# Table of maximum shift of a host atom and outward shift of the neighbours for point defects in crystals that contain arsenic

Each row holds one of 8 point defects in crystals that contain arsenic. The columns give maximum shift of a host atom and outward shift of the neighbours. The values come from calculations with PBEsol in VASP.

| crystal | crystal structure | defect | max. shift of a host atom (Å) | mean outward shift of neighbours (Å) |
|---|---|---|---|---|
| AlGa5As2P4 | P3m1 | P vacancy (site 4 of 4), cell of 35 atoms | 0.35 | -0.208 |
| Na2Mn2SbAs | P4mm | Sb vacancy, cell of 23 atoms | 0.26 | -0.239 |
| BaSrAl2As2 | Pm | Ba vacancy, cell of 23 atoms | 0.23 | -0.051 |
| Al5GaSb2As4 | Cm | Ga-on-Sb antisite (next to 3 Al and 1 Ga), cell of 24 atoms | 0.15 | -0.095 |
| Al3In3As2N4 | P3m1 | N vacancy (site 3 of 4), cell of 35 atoms | 0.14 | -0.078 |
| AlIn3SbAs3 | R3m | Sb-on-As antisite (site 3 of 3), cell of 32 atoms | 0.12 | 0.119 |
| TaNb5AsP5 | Cm | As-on-Nb antisite (site 5 of 5), cell of 36 atoms | 0.10 | 0.051 |
| AlAs | zinc blende | Al-on-As antisite, cell of 54 atoms | 0.09 | 0.090 |

At 0.119 Å, the Sb-on-As antisite in AlIn3SbAs3 has the largest outward shift of the neighbours in the table. At the other end stands the Sb vacancy in Na2Mn2SbAs, with -0.239 Å. In most pairs of crystals, the one with the larger outward shift of the neighbours has the smaller maximum shift of a host atom. One exception is the P vacancy in AlGa5As2P4. Its outward shift of the neighbours of -0.208 Å exceeds the -0.239 Å of the Sb vacancy in Na2Mn2SbAs. Its maximum shift of a host atom, 0.35 Å, is nevertheless larger than the 0.26 Å of the Sb vacancy in Na2Mn2SbAs.